### Crystals that contain lead and their transverse speed of sound, density and bulk modulus

For 10 crystals that contain lead we compute the transverse speed of sound, density and bulk modulus with PET-OMat-S, using UPET, and collect the results in the table below.

| crystal | transverse speed of sound (km/s) | density (g/cm³) | bulk modulus (GPa) |
|---|---|---|---|
| ThIrPb (P-62m) | 1.85 | 14.611 | 122 |
| CoSnPb (Ima2) | 1.86 | 10.667 | 74 |
| PbO2 (Pbcn) | 2.06 | 9.199 | 103 |
| GePb3C2 (P3m1) | 1.49 | 8.467 | 53 |
| Mn2PbSb (P-6m2) | 1.89 | 8.425 | 54 |
| CdPb3Se2S2 (R3m) | 1.57 | 7.394 | 51 |
| Si3Ge5Pb2 (Cm) | 2.33 | 5.520 | 52 |
| Na4Li8HgPb3 (Pm-3m) | 1.72 | 4.645 | 20 |
| Na9Pb4 (Cmcm) | 1.26 | 4.332 | 16 |
| Si5Pb (C2/m) | 3.11 | 4.125 | 68 |

Among these crystals, ThIrPb has the highest bulk modulus, 122 GPa, and Na9Pb4 the lowest, 16 GPa. On the whole, the density grows with the bulk modulus, although the trend admits exceptions. One exception concerns Si5Pb and CdPb3Se2S2: Si5Pb has the higher bulk modulus, 68 GPa compared with 51 GPa, but its density, 4.125 g/cm³, is lower than the 7.394 g/cm³ of CdPb3Se2S2.